### Surface energy and band gap of films that contain barium, calculated values

The table below gives the surface energy and band gap of 13 films that contain barium, as calculated with PBE in GPAW 26.7.0.

```
crystal        crystal structure    film  surface energy (J/m²)  band gap (eV)
BaGa2As2(010)             P2_1/c  20.2 Å                  0.750          0.634
BaNi2P2(101)              I4/mmm   3.8 Å                  0.696          0.000
Ba2AlSb(010)                Amm2   7.9 Å                  0.609          0.000
BaCdSbF(100)              P4/nmm   7.0 Å                  0.486          0.458
BaZrS3(001)                 Pnma  14.1 Å                  0.482          1.076
BaSrCuO3(100)               C2/m   6.5 Å                  0.428          0.000
Ba2Sb(100)                I4/mmm   7.9 Å                  0.406          0.000
BaS2(010)                   C2/c   4.8 Å                  0.392          1.865
BaPSe3(010)               P2_1/c  12.2 Å                  0.376          0.000
Ba2InBi(110)                Amm2   7.2 Å                  0.370          0.180
BaTaS3(10-10)           P6_3/mmc  12.0 Å                  0.220          0.000
BaNa9(11-20)               P-6m2   5.8 Å                  0.216          0.000
BaCl2(010)                  Pnma   4.7 Å                  0.121          5.732
```

The surface energy ranges from 0.121 J/m² for BaCl2(010) to 0.750 J/m² for BaGa2As2(010). No clear relation between the surface energy and the band gap can be discerned in this table.